The gap between filled and empty levels and maximum atomic spin moment of point defects in crystals that contain antimony

The table below lists the gap between filled and empty levels and maximum atomic spin moment of 12 point defects in crystals that contain antimony. All values were calculated with PBE0 using VASP 6.6.1. All calculations were performed on structures that had been relaxed with PBE beforehand.

```
crystal   crystal structure                                                                         defect  gap between filled and empty levels (eV)  max. spin moment of an atom (μB)
B2SbAs                  R3m                                                   As vacancy, cell of 27 atoms                                      0.00                               0.2
Li3Sb                 Fm-3m                                                   Sb vacancy, cell of 31 atoms                                      0.02                               0.0
Al3SbAs2               P3m1                                     Sb vacancy (site 2 of 2), cell of 35 atoms                                      0.23                               0.1
In2SbP                 P3m1                      P-on-In antisite (next to 1 P and 3 Sb), cell of 36 atoms                                      0.42                               0.1
AlGaSbAs                R3m  As-on-Ga antisite, +0.8% biaxial strain in the (0001) plane, cell of 28 atoms                                      1.08                               0.0
In2SbAs               P-4m2                                              As interstitial, cell of 33 atoms                                      1.10                               0.1
Al2SbP                P-4m2                                            Al-on-Sb antisite, cell of 32 atoms                                      1.22                               0.2
HfZnSb2                 R3m                                              Cu interstitial, cell of 29 atoms                                      1.31                               0.3
CsSb2S4                 P-1                                     Sb vacancy (site 2 of 2), cell of 27 atoms                                      1.47                               0.2
V3Sb3N8                  R3                                                      C-doped, cell of 28 atoms                                      1.78                               0.3
SrLiSbS3             P2_1/c                                                     Ni-doped, cell of 24 atoms                                      2.33                               0.9
ZnSb2O4            P4_2/mbc                                                     Mn-doped, cell of 28 atoms                                      3.16                               4.6
```

The gap between filled and empty levels ranges from 0.00 eV for the As vacancy in B2SbAs to 3.16 eV for Mn-doped ZnSb2O4. In general, a larger gap between filled and empty levels is accompanied by a larger maximum atomic spin moment, although the relation is not strict. Comparison of the As-on-Ga antisite in AlGaSbAs with the As vacancy in B2SbAs shows a departure from this pattern. The gap between filled and empty levels of the As-on-Ga antisite in AlGaSbAs is larger (1.08 eV compared with 0.00 eV), whereas its maximum atomic spin moment is smaller (0.0 μB compared with 0.2 μB). The mean gap between filled and empty levels is 0.60 eV among the 4 crystals that contain arsenic and 1.46 eV among the remaining ones.